# Calculated substitution energy and maximum gap near the Fermi level of point defects in crystals that contain cadmium

For 11 point defects in crystals that contain cadmium, the substitution energy and maximum gap near the Fermi level were calculated with r2SCAN using GPAW 26.7.0. The results are collected in the following table.

```
crystal   crystal structure                             defect  substitution energy (eV)  max. gap near the Fermi level (eV)
Cr2CdS4              spinel         Sb-doped, cell of 28 atoms                       2.8                               0.463
CdAs2                I4_122         Bi-doped, cell of 24 atoms                       0.5                               0.505
CdS               rock salt         Zn-doped, cell of 32 atoms                       0.3                               0.708
CdGeP2                I-42d         Au-doped, cell of 32 atoms                       1.0                               0.978
In2CdSe4              P-42m         Cl-doped, cell of 28 atoms                       0.5                               1.218
Cd3TeS2              Cmc2_1          I-doped, cell of 36 atoms                       0.9                               1.383
AlCdAsSe                R3m         Ga-doped, cell of 28 atoms                       0.5                               1.482
CdZnS2                P-4m2         Ag-doped, cell of 32 atoms                       2.2                               1.722
CdBr2                     –  Au-doped, sheet, cell of 36 atoms                       3.0                               2.162
MgCdS2                 P3m1         Se-doped, cell of 36 atoms                       0.3                               2.449
CdSnF6                  R-3         Ga-doped, cell of 32 atoms                       0.8                               4.255
```

The maximum gap near the Fermi level ranges from 0.463 eV for Sb-doped Cr2CdS4 to 4.255 eV for Ga-doped CdSnF6. For the crystals listed, the substitution energy gives no reliable indication of the maximum gap near the Fermi level. Energies are reported for neutral defects, taking the pure elements as the reservoirs for exchanged atoms.